We calculated the distance to the site's neighbours, maximum atomic spin moment and change in volume per atom of 9 point defects in crystals that contain oxygen with PBEsol, using the unnamed code, and collect the results in the table below.

| crystal | crystal structure | defect | mean distance to neighbours (Å) | max. spin moment of an atom (μB) | change in volume (%) |
|---|---|---|---|---|---|
| Li3AsO4 | Pmn2_1 | Cl-doped, cell of 32 atoms | 2.320 | 0.142 | 5.50 |
| AlAgO2 | Pna2_1 | P-doped, cell of 32 atoms | 2.357 | 0.199 | 3.54 |
| MgTi2O5 | Cmcm | Ag-doped, cell of 48 atoms | 2.227 | 0.430 | 1.49 |
| ZrO2 | P4_2/nmc | Ir-doped, cell of 48 atoms | 1.989 | 0.526 | 0.45 |
| Ta2O5 | Cmmm | 10% N, +0.8% biaxial strain in the (001) plane | 1.938 | 0.495 | 0.35 |
| TaSbO5 | Pm | N-doped, cell of 28 atoms | 2.033 | 0.673 | 0.31 |
| VCrO3 | R3c | Mn-doped, cell of 40 atoms | 1.995 | 3.015 | 0.23 |
| Ni3O8 | R-3 | N-doped, cell of 33 atoms | 1.369 | 1.049 | -0.67 |
| BaSc2Se4O12 | P-1 | Fe-doped, cell of 38 atoms | 1.734 | 2.676 | -0.77 |

Values of the distance to the site's neighbours span the interval between 1.369 Å, found for N-doped Ni3O8, and 2.357 Å, found for P-doped AlAgO2. In general, the change in volume per atom increases with the distance to the site's neighbours, so that a larger distance to the site's neighbours mostly goes along with a larger change in volume per atom. For N-doped TaSbO5 and Ir-doped ZrO2 the trend is reversed: N-doped TaSbO5 has the larger distance to the site's neighbours of the two (2.033 Å against 1.989 Å), while its change in volume per atom is smaller (0.31 % against 0.45 %).